## Crystals of space group P6_3/mmc that contain molybdenum and their calculated density and mean nearest-neighbour distance

The table lists the density and mean nearest-neighbour distance of 15 crystals of space group P6_3/mmc that contain molybdenum, as calculated with PBEsol in VASP. The mean atomic mass is not a result of the calculations but follows directly from the formula.

| crystal | density (g/cm³) | mean nearest-neighbour distance (Å) | mean atomic mass (u) |
|---|---|---|---|
| K3Mo2BrO7 | 3.45 | 2.13 | 39 |
| MgMoN2 | 6.44 | 2.12 | 37 |
| MoN2 | 7.37 | 1.61 | 41 |
| TiMoN2 | 7.40 | 2.13 | 43 |
| Zr2MoC | 7.57 | 2.44 | 73 |
| MoC2 | 7.59 | 1.81 | 40 |
| VMoN2 | 7.91 | 2.10 | 44 |
| Ga2Mo | 7.97 | 2.51 | 78 |
| VMo3N4 | 8.64 | 2.12 | 49 |
| Ni3Mo2P | 9.46 | 2.41 | 66 |
| RuMoN2 | 9.61 | 2.13 | 56 |
| Fe3Mo | 9.78 | 2.46 | 66 |
| Ni2Mo | 10.00 | 2.43 | 71 |
| TaMo2N3 | 11.39 | 2.18 | 69 |
| WMoC2 | 12.24 | 2.19 | 76 |

The density is mostly higher where the mean atomic mass is higher. This tendency is not followed by Zr2MoC and RuMoN2. Although Zr2MoC has the higher mean atomic mass (73 u against 56 u), its density is lower (7.57 g/cm³ against 9.61 g/cm³). That Zr2MoC is less dense than RuMoN2 in spite of its heavier atoms is due to the space those atoms occupy. The volume per atom is 15.921 Å³, compared with 9.724 Å³ for RuMoN2, and since density is the mean atomic mass divided by the volume per atom, this is sufficient to make Zr2MoC the less dense crystal.